Maximum atomic spin moment and maximum gap near the Fermi level of point defects in crystals that contain indium

We calculated the maximum atomic spin moment and maximum gap near the Fermi level of 8 point defects in crystals that contain indium with PBE+D3 in SIESTA 5.4.2, and the results are listed below. All calculations start from crystal structures relaxed with PBEsol.

<table>
<tr><th>crystal</th><th>crystal structure</th><th>defect</th><th>max. spin moment of an atom (μB)</th><th>max. gap near the Fermi level (eV)</th></tr>
<tr><td>Cs2LiInCl4</td><td>P4mm</td><td>Se-doped, cell of 32 atoms</td><td>0.78</td><td>2.7</td></tr>
<tr><td>AlGa2InO6</td><td>R3</td><td>Cd-doped, cell of 40 atoms</td><td>0.10</td><td>2.3</td></tr>
<tr><td>Al2GaInN4</td><td>Pm</td><td>Al vacancy (site 1 of 2), cell of 31 atoms</td><td>0.60</td><td>1.5</td></tr>
<tr><td>InGaZnO4</td><td>R3m</td><td>In vacancy, cell of 27 atoms</td><td>0.53</td><td>1.5</td></tr>
<tr><td>InBiC3N6</td><td>R3c</td><td>Sn-doped, cell of 44 atoms</td><td>0.27</td><td>1.3</td></tr>
<tr><td>Al2Ga3InN6</td><td>Cm</td><td>Al vacancy (site 2 of 2), cell of 35 atoms</td><td>0.68</td><td>1.2</td></tr>
<tr><td>In2O3</td><td>R-3c</td><td>In vacancy, cell of 29 atoms</td><td>0.56</td><td>1.0</td></tr>
<tr><td>Al3Ga2InP6</td><td>Cm</td><td>Al vacancy (site 3 of 3), cell of 35 atoms</td><td>0.32</td><td>0.5</td></tr>
</table>

No crystal here goes above the maximum atomic spin moment of Se-doped Cs2LiInCl4, which is 0.78 μB, or below that of Cd-doped AlGa2InO6, which is 0.10 μB. In this table, the maximum gap near the Fermi level and the maximum atomic spin moment show no clear relation to each other.